**Band gap and mean nearest-neighbour distance of crystals that contain indium: calculated values**

We calculated the band gap and mean nearest-neighbour distance of 6 crystals that contain indium with PBE, running VASP 6.6.1, and the values are set out in the table below. The mean atomic mass was derived from the formula of each crystal rather than from the calculations.

```
crystal	structure	band gap (eV)	mean atomic mass (u)	mean nearest-neighbour distance (Å)
InCuSn2	P-6m2	0.000	103.95	2.79
AlIn6BP6N2	Imm2	0.000	58.79	2.18
LiInTeSe	P3m1	0.264	82.08	2.88
Al4In4SbAs7	Pm	0.274	75.84	2.55
YAlInN3	P2_1	1.941	45.45	2.01
LiInW2O8	P2	2.946	51.45	1.90
```

In most cases, a crystal with a larger band gap than another had a lower mean atomic mass. One exception was LiInTeSe: its band gap was larger than that of AlIn6BP6N2 (0.264 eV against 0.000 eV), yet its mean atomic mass, 82.08 u, was higher than the 58.79 u of AlIn6BP6N2.

The band gaps from PBE were expected to lie below measured ones, as is usual for this method.